## Electron affinity, band gap and ionisation energy of films with (11-20) faces

The 15 films with (11-20) faces in the following table were each treated with PBEsol+D3(BJ) in GPAW, and the table shows the calculated electron affinity, band gap and ionisation energy. Structural relaxation was done beforehand, with PBEsol.

```
crystal              crystal structure                    film  electron affinity (eV)  band gap (eV)  ionisation energy (eV)
Ga2AsP(11-20)                     P3m1                   5.9 Å                     4.5           0.88                     5.4
TlAgSe2(11-20)                     R3m                   4.3 Å                     4.5           1.03                     5.5
ZnHgS2(11-20)                        –   8 Å, S at the surface                     4.5           1.42                     5.9
Ga3As2N(11-20)                    P3m1                   5.6 Å                     4.5           0.63                     5.1
AlInAs2(11-20)                     R3m                  10.4 Å                     4.3           0.79                     5.1
Ga4Sb2AsN(11-20)                     –   8 Å, N at the surface                     4.2           0.32                     4.6
In20As3P15N2(11-20)                  –  10 Å, N at the surface                     4.2           0.82                     5.1
ZnSiN2(11-20)                     P3m1                   7.6 Å                     4.2           1.09                     5.2
MgSiAs2(11-20)                    P3m1                   4.0 Å                     4.1           1.33                     5.5
GaInP2(11-20)                      R3m                   8.0 Å                     4.1           1.26                     5.3
Ga2SbAs(11-20)                       –  8 Å, As at the surface                     3.9           0.81                     4.7
AlAs(11-20)                   wurtzite                  10.0 Å                     3.8           1.53                     5.4
AgBiPI(11-20)                      R3m                   4.1 Å                     3.8           0.70                     4.5
MgZn2SeS2(11-20)                  P3m1                   7.8 Å                     3.6           2.49                     6.1
Li2BrF(11-20)                        –   8 Å, F at the surface                     1.5           4.88                     6.4
```

The highest ionisation energy here is that of Li2BrF(11-20), 6.4 eV, and the lowest is found for AgBiPI(11-20), 4.5 eV. As the band gap becomes larger, the ionisation energy mostly becomes higher too, with some exceptions. ZnSiN2(11-20) and Ga2AsP(11-20) go against this tendency. The band gap is larger for ZnSiN2(11-20) (1.09 eV) than for Ga2AsP(11-20) (0.88 eV), whereas the ionisation energy of ZnSiN2(11-20), 5.2 eV, is lower than that of Ga2AsP(11-20), 5.4 eV. Of the crystals in the table, 3 contain zinc. Their mean ionisation energy is 5.7 eV, whereas that of the rest is 5.2 eV.